# Crystals with the fluorite structure that contain sulfur and their calculated volumes per atom

Below are calculated values of the volumes per atom for 6 crystals with the fluorite structure that contain sulfur, obtained with r2SCAN in VASP. Unlike the other columns, the mean atomic mass comes straight from the chemical formula and was not calculated.

```
crystal  volume per atom (Å³)  mean atomic mass (u)
NiS2                    15.27                  40.9
PtS2                    17.57                  86.4
ZnS2                    18.14                  43.2
ZrS2                    20.41                  51.8
TeS2                    23.09                  63.9
PbS2                    25.41                  90.4
```

The mean atomic mass and the volume per atom broadly rise together: a higher mean atomic mass usually comes with a larger volume per atom. PtS2 and ZrS2 run against this tendency. Although the mean atomic mass of PtS2 is higher, 86.4 u as against 51.8 u, its volume per atom (17.57 Å³) is smaller than that of ZrS2 (20.41 Å³). Of all the crystals listed, PbS2 has the largest volume per atom (25.41 Å³) and NiS2 the smallest (15.27 Å³).